Table of crystals that contain molybdenum with bulk modulus and shear modulus

Here we collect bulk modulus and shear modulus of 16 crystals that contain molybdenum, each value calculated with PBEsol using the unnamed code.

\begin{tabular}{lrrr}
\hline
crystal & structure & bulk modulus (GPa) & shear modulus (GPa) \\
\hline
VMoGe4 & Cmme & 164.1 & 129 \\
Ti2Pd3MoGe3 & Amm2 & 182.7 & 77 \\
TiMo2SiC4 & P3m1 & 209.5 & 54 \\
MoSiC2 & R3m & 223.7 & 99 \\
ThMoB4 & Cmmm & 235.2 & 197 \\
Ta3Mo2 & R-3m & 237.1 & 88 \\
Mo2BAs & P-6m2 & 240.4 & 138 \\
AgIrRuMo & P3m1 & 248.7 & 94 \\
Al2W3Mo3 & R32 & 253.7 & 140 \\
TiIrWMo & F-43m & 277.5 & 122 \\
VMo7C4 & P3m1 & 284.0 & 153 \\
ZrHfMo2N4 & P2/m & 309.9 & 203 \\
ZrTiMo2N4 & P3m1 & 311.1 & 198 \\
Ru6WMo & P-6m2 & 334.5 & 185 \\
IrRuWMo & Pmmm & 334.8 & 168 \\
WMoN2 & Pmc2\_1 & 379.6 & 234 \\
\hline
\end{tabular}

WMoN2 has the highest bulk modulus in the table, at 379.6 GPa, and VMoGe4 the lowest, at 164.1 GPa. The bulk modulus and the shear modulus tend to rise together here: a higher bulk modulus usually comes with a higher shear modulus. Compare TiIrWMo with ThMoB4: the bulk modulus of TiIrWMo is higher (277.5 GPa against 235.2 GPa), and still its shear modulus is lower, at 122 GPa against 197 GPa.